The table below lists the minimum direct gaps of 15 crystals of space group Cmmm, calculated with LDA in VASP 6.6.1. Structural relaxation was carried out separately, with PBE, prior to these calculations. The mean atomic mass requires no calculation beyond the formula itself.

```
crystal      mean atomic mass (u)  minimum direct gap (eV)
GeSnO4                         43                     0.65
W2MoO9                         51                     0.89
TiGeO4                         31                     1.09
W2TeO9                         53                     1.20
TaBiO4                         76                     1.71
YSc2Al3O9                      27                     1.91
SiGeO4                         27                     2.60
Ta2O5                          63                     2.68
Ba4CaZr5O15                    51                     3.21
Ba4Zr5PbO15                    58                     3.26
ZrHfO4                         56                     3.52
ZrHf3O8                        63                     3.58
Cs3RbF4                        70                     4.91
RbNa3F4                        29                     5.07
RbK3F4                         35                     5.43
```

- GeSnO4 shows the smallest minimum direct gap (0.65 eV), and RbK3F4 the largest (5.43 eV).
- Within this table, knowing the minimum direct gap of a crystal tells one little about its mean atomic mass.
- For the 3 crystals that contain fluorine, the minimum direct gap averages 5.14 eV. The remaining crystals average 2.19 eV.